## Maximum gap near the Fermi level, maximum shift of a host atom and outward shift of the neighbours of tellurium vacancies in crystals that contain selenium

Using the unnamed code with PBEsol, the maximum gap near the Fermi level, maximum shift of a host atom and outward shift of the neighbours were calculated for 9 tellurium vacancies in crystals that contain selenium. The table below shows what came out.

```
crystal      crystal structure                                                                                           defect  max. gap near the Fermi level (eV)  max. shift of a host atom (Å)  mean outward shift of neighbours (Å)
Cd4HgTe4Se                Imm2                                                      Te vacancy (next to 4 Cd), cell of 29 atoms                               0.752                          0.815                                -0.372
Zn3Te2Se                 I-4m2                                                                     Te vacancy, cell of 29 atoms                               1.291                          0.866                                -0.185
Zn2HgTe2Se                  Cm  Te vacancy (next to 1 Hg and 3 Zn), +4.5% biaxial strain in the (10-10) plane, cell of 23 atoms                               0.454                          3.628                                -0.564
Cd3TeSe2                Cmc2_1                                                                     Te vacancy, cell of 35 atoms                               1.145                          1.060                                -0.376
Mo5Te2Se8                    –                                                Te vacancy (site 2 of 2), sheet, cell of 29 atoms                               0.803                          0.166                                -0.015
Zn2TeSe                  P-4m2                                                                     Te vacancy, cell of 31 atoms                               1.325                          0.829                                -0.143
Bi3SbTe5Se                   –                                                Te vacancy (site 5 of 5), sheet, cell of 19 atoms                               0.417                          0.203                                -0.088
Mg2Zn4Te5Se               P3m1                                                       Te vacancy (site 4 of 5), cell of 35 atoms                               0.884                          1.010                                -0.126
Cd2TeSe                   C222                            Te vacancy, −3.6% biaxial strain in the (110) plane, cell of 31 atoms                               1.020                          0.634                                -0.633
```

In this table, the maximum gap near the Fermi level and the maximum shift of a host atom do not seem to be related in any clear way. The maximum gap near the Fermi level spans a range from 0.417 eV for the Te vacancy in Bi3SbTe5Se up to 1.325 eV for the Te vacancy in Zn2TeSe. These are the smallest and largest values in the table.